## Table of crystals of two elements with density and volume per atom

For 7 crystals of two elements I ran HLE16 calculations in ABACUS 3.10.1. The table gives the resulting density and volume per atom. The mean atomic mass follows from the formula alone.

```
crystal    structure  mean atomic mass (u)  density (g/cm³)  volume per atom (Å³)
CdTe     zinc blende                 120.0              6.1                 32.92
GaSb     zinc blende                  95.7              6.1                 26.27
PbS        rock salt                 119.6              8.3                 23.86
InP      zinc blende                  72.9              5.2                 23.16
ZnSe     zinc blende                  72.2              5.5                 21.96
GaAs     zinc blende                  72.3              5.7                 21.02
InPd       CsCl type                 110.6             12.1                 15.20
```

Crystals with a higher density mostly have a higher mean atomic mass too. One exception: InPd has a higher density than CdTe, 12.1 g/cm³ against 6.1 g/cm³, but its mean atomic mass is lower, 110.6 u against 120.0 u. I note that CdTe has the heavier atoms and still the lower density. The reason is the space per atom, 32.92 Å³ for CdTe compared with 15.20 Å³ for InPd.